The table below lists the mean nearest-neighbour distance, longitudinal speed of sound and density of 12 crystals that contain cadmium. All values were calculated with LDA using CP2K 2026.2.

```
crystal              structure  mean nearest-neighbour distance (Å)  longitudinal speed of sound (km/s)  density (g/cm³)
RbCdBr3       cubic perovskite                                2.925                                 3.4              4.6
CdZnS2                    P3m1                                2.354                                 4.7              4.7
ZnCd2S3                   P3m1                                2.403                                 4.5              4.8
CdSnP2                   I-42d                                2.501                                 4.7              5.0
Cd2SeS                  Pmn2_1                                2.537                                 3.9              5.4
GaCd2AgSe2S2              Fmm2                                2.399                                 4.1              5.4
Zn2CdSe3                  P3m1                                2.448                                 4.2              5.6
Cd2TeSe                   P3m1                                2.662                                 3.4              5.9
Zn2CdTe3                  P3m1                                2.637                                 3.7              5.9
Cd4Te3Se                  Amm2                                2.707                                 3.4              5.9
CdSnSb2                  I-42d                                2.779                                 3.5              5.9
Cd2HgTe3                  P3m1                                2.794                                 3.1              6.6
```

The mean longitudinal speed of sound is 3.4 km/s for the 4 crystals that contain tellurium, and 4.1 km/s for those that do not. If we compare the mean nearest-neighbour distance with the longitudinal speed of sound, we see a general tendency for a larger mean nearest-neighbour distance to come with a lower longitudinal speed of sound. CdSnP2 and GaCd2AgSe2S2 are one example that goes against this tendency. CdSnP2 has the larger mean nearest-neighbour distance (2.501 Å against 2.399 Å), but its longitudinal speed of sound is higher: 4.7 km/s against 4.1 km/s.